# Films that contain silicon and their ionisation energy and minimum direct gap

The table that follows gathers 9 films that contain silicon together with their ionisation energy and minimum direct gap. The values are not measured but calculated, with MS2 as implemented in GPAW. The crystal structures used here had previously been relaxed with PBEsol.

| crystal | crystal structure | film | ionisation energy (eV) | minimum direct gap (eV) |
|---|---|---|---|---|
| Si2GeC(11-20) | P3m1 | 6.8 Å | 4.6 | 0.7 |
| Si4GeC(11-20) | P3m1 | 3.6 Å | 5.1 | 1.0 |
| CsRbSiI5Br(010) | Imm2 | 7.9 Å | 5.9 | 1.1 |
| SiGe(11-20) | R-3m | 7.9 Å, H-capped | 4.9 | 1.6 |
| Si3Ge(11-20) | R3m | 3.9 Å, H-capped | 5.4 | 2.6 |
| SiGe3(11-20) | P3m1 | 5.9 Å, H-capped | 5.3 | 2.6 |
| SiC(10-10) | wurtzite | 13.3 Å, H-capped | 5.2 | 3.4 |
| SiO2(100) | rutile | 10.5 Å | 8.8 | 5.3 |
| Cs2SiF6(110) | Fm-3m | 12.5 Å | 8.0 | 7.1 |

There is a tendency, though not a strict one, for the ionisation energy to increase with the minimum direct gap. Consider SiC(10-10) and CsRbSiI5Br(010). The minimum direct gap is 3.4 eV for SiC(10-10) and 1.1 eV for CsRbSiI5Br(010), so SiC(10-10) has the larger minimum direct gap. Its ionisation energy, however, is lower: 5.2 eV, as against 5.9 eV. The largest minimum direct gap in the table belongs to Cs2SiF6(110) and the smallest to Si2GeC(11-20). Averaged over the 5 crystals that contain germanium, the minimum direct gap is 1.7 eV. For the remaining crystals the mean is 4.2 eV.